We calculated the ionisation energy and band gap of 11 films that contain magnesium with PBE in GPAW and give the results in the table.

| crystal | crystal structure | film | ionisation energy (eV) | band gap (eV) |
|---|---|---|---|---|
| Mg2Ge(111) | antifluorite | 14.8 Å | 3.26 | 0.418 |
| MgSnAs2(11-20) | R3m | 8.7 Å | 5.08 | 0.565 |
| Mg5CdO6(100) | C2/m | 13.9 Å | 4.41 | 1.091 |
| MgZn5O6(10-10) | P31m | 9.9 Å | 6.23 | 1.552 |
| Mg2PBr(11-20) | R3m | 4.2 Å | 5.32 | 1.823 |
| MgO(110) | rock salt | 15.0 Å | 4.65 | 2.128 |
| MgZnTe2(11-20) | P3m1 | 8.9 Å | 5.61 | 2.217 |
| MgTe(10-10) | wurtzite | 16.0 Å | 5.82 | 2.406 |
| CaMgH4(100) | P2_1/m | 17.3 Å | 5.84 | 2.521 |
| MgSiN2(010) | Pna2_1 | 9.7 Å | 5.48 | 2.904 |
| MgF2(100) | rutile | 7.0 Å | 9.46 | 6.387 |

- Crystals with a higher ionisation energy mostly have a larger band gap as well, though not in every case.
- This does not hold for MgZn5O6(10-10) against MgSiN2(010). With 6.23 eV its ionisation energy is higher than the 5.48 eV of MgSiN2(010), but its band gap is smaller: 1.552 eV compared with 2.904 eV.
- The highest ionisation energy in the set belongs to MgF2(100) at 9.46 eV, the lowest to Mg2Ge(111) at 3.26 eV.